Using GLLB-SC in GPAW 26.7.0, we calculated the band gaps of 11 crystals of space group P-3m1, and the results are collected in the table below. Before any of these values were calculated, the structures were relaxed using PBEsol. Mean atomic masses come straight from the formulae rather than from the calculations.

\begin{tabular}{lrr}
\hline
crystal & mean atomic mass (u) & band gap (eV) \\
\hline
CaMg2As2 & 48 & 2.5 \\
Sc2AlN3 & 26 & 1.8 \\
Sc2GaN3 & 34 & 2.3 \\
Sc2InN3 & 41 & 2.6 \\
Ca3P2 & 36 & 2.2 \\
BaSr2S3 & 68 & 4.5 \\
MgAl2C2 & 20 & 3.1 \\
Sc2O3 & 28 & 6.4 \\
Mg3Sb2 & 63 & 0.9 \\
SrMg2As2 & 57 & 2.7 \\
BaSr2Ti3O9 & 40 & 3.9 \\
\hline
\end{tabular}

Plotting the band gap against the mean atomic mass for these crystals would give a scatter with no clear trend. Sc2O3 has the largest band gap in the table, 6.4 eV, and Mg3Sb2 the smallest band gap, 0.9 eV. Moving one element down its group, the band gap rises at every step: Sc2AlN3 1.8 eV, Sc2GaN3 2.3 eV, Sc2InN3 2.6 eV.